SIESTA calculations at the BLYP level provide the mean nearest-neighbour distances listed here for 12 crystals of three elements. Mean atomic masses in the table follow from the formulas and are not results of the calculations.

\begin{tabular}{lrrr}
\hline
crystal & structure & mean nearest-neighbour distance (Å) & mean atomic mass (u) \\
\hline
Ta4NiPt & I422 & 2.67 & 162.9 \\
ScReC2 & P6\_3/mmc & 2.21 & 63.8 \\
Cu3RhN & Pm-3m & 2.13 & 61.5 \\
CaHfO3 & cubic perovskite & 2.24 & 53.3 \\
ZrSiS & P4/nmm & 2.66 & 50.5 \\
CoAgO2 & P6\_3mc & 2.14 & 49.7 \\
HfTiO4 & P2/c & 1.98 & 48.4 \\
WMoO6 & P4mm & 1.84 & 47.0 \\
ZrTiO4 & P2/c & 1.98 & 33.8 \\
LiNbO3 & R3c & 1.95 & 29.6 \\
Sc4AlN5 & R-3m & 2.23 & 27.7 \\
CaV2O6 & C2/m & 1.81 & 26.4 \\
\hline
\end{tabular}

With 2.67 Å, Ta4NiPt has the largest mean nearest-neighbour distance listed, while CaV2O6 has the smallest at 1.81 Å. In most cases, the crystals whose mean nearest-neighbour distance is larger also have a higher mean atomic mass.

Against the tendency, Sc4AlN5 has a larger mean nearest-neighbour distance than HfTiO4 (2.23 Å against 1.98 Å) and still a mean atomic mass that is lower, 27.7 u against 48.4 u. With almost equal mean nearest-neighbour distance (2.67 Å for Ta4NiPt, 2.66 Å for ZrSiS), the two still differ clearly in mean atomic mass: 162.9 u and 50.5 u.